Calculated Poisson's ratio, volume per atom, transverse speed of sound and density of crystals of space group P-6m2

Scope: 14 crystals of space group P-6m2. Quantities: Poisson's ratio, volume per atom, transverse speed of sound and density. Method: PBE, run in the unnamed code.

```
crystal    Poisson's ratio  volume per atom (Å³)  transverse speed of sound (km/s)  density (g/cm³)
Mg7Zn                0.301                21.666                              2.78            2.256
SiC                  0.177                11.079                              7.25            3.005
SiGe                 0.203                21.994                              3.79            3.802
Mg2TeSe              0.305                23.842                              2.29            4.443
Al2InCuO4            0.271                11.198                              3.89            5.492
ScGaIn2O6            0.322                12.584                              3.33            5.810
YGaIn2O6             0.357                13.556                              2.75            5.932
Ga2InCuO4            0.298                12.291                              3.14            6.448
Lu2ScAlO6            0.300                12.522                              3.34            6.867
Nb3CN2               0.245                11.137                              4.80            7.921
HfVN2                0.280                10.232                              3.65           10.445
Ta2Nb3N5             0.217                10.940                              4.57           10.787
HfNbN2               0.259                11.233                              3.82           11.065
TaNbN2               0.241                10.734                              4.19           11.674
```

The extremes of transverse speed of sound are 7.25 km/s for SiC and 2.29 km/s for Mg2TeSe. The Poisson's ratio and the transverse speed of sound tend to move in opposite directions. Where the Poisson's ratio is higher, the transverse speed of sound is mostly lower.

One exception is Nb3CN2 against SiGe: Nb3CN2 has the higher Poisson's ratio (0.245 against 0.203), yet its transverse speed of sound is higher (4.80 km/s against 3.79 km/s). The comparison of ScGaIn2O6 with Mg7Zn gives another exception. The values of Poisson's ratio are 0.322 for ScGaIn2O6 and 0.301 for Mg7Zn, and those of transverse speed of sound are 3.33 km/s and 2.78 km/s. The Poisson's ratio of ScGaIn2O6 is thus higher, while its transverse speed of sound is higher.